**Table of formation energy, density and band gap for crystals that contain aluminium**

This exercise uses 8 crystals that contain aluminium. Their formation energy, density and band gap come from calculations with PBEsol in VASP. Note the mean atomic mass column. It is taken from the formula, not from the calculations.

```
crystal	structure	formation energy (eV/atom)	mean atomic mass (u)	density (g/cm³)	band gap (eV)
Sc3Al5N8	Cm	-1.54	23.9	3.4	3.2
GaAl3N4	Amm2	-1.25	25.8	3.9	3.1
Al3CuPt4	P3m1	-0.56	115.6	13.3	0.0
Al6InAs2P5	Imm2	-0.48	41.5	3.2	1.1
Al6InSb5As2	Imm2	-0.16	74.0	4.4	0.7
TaAl3Ag2	P4mm	-0.03	79.6	8.1	0.0
AlTlAs2	P4/mmm	0.04	95.3	7.4	0.0
Al2Cd	Immm	0.12	55.5	5.0	0.0
```

There is a trend. A higher mean atomic mass tends to go with a smaller band gap. Compare Al6InSb5As2 and Al2Cd. The mean atomic mass is higher for Al6InSb5As2, 74.0 u against 55.5 u. Still, the band gap of Al6InSb5As2 is larger, 0.7 eV against 0.0 eV.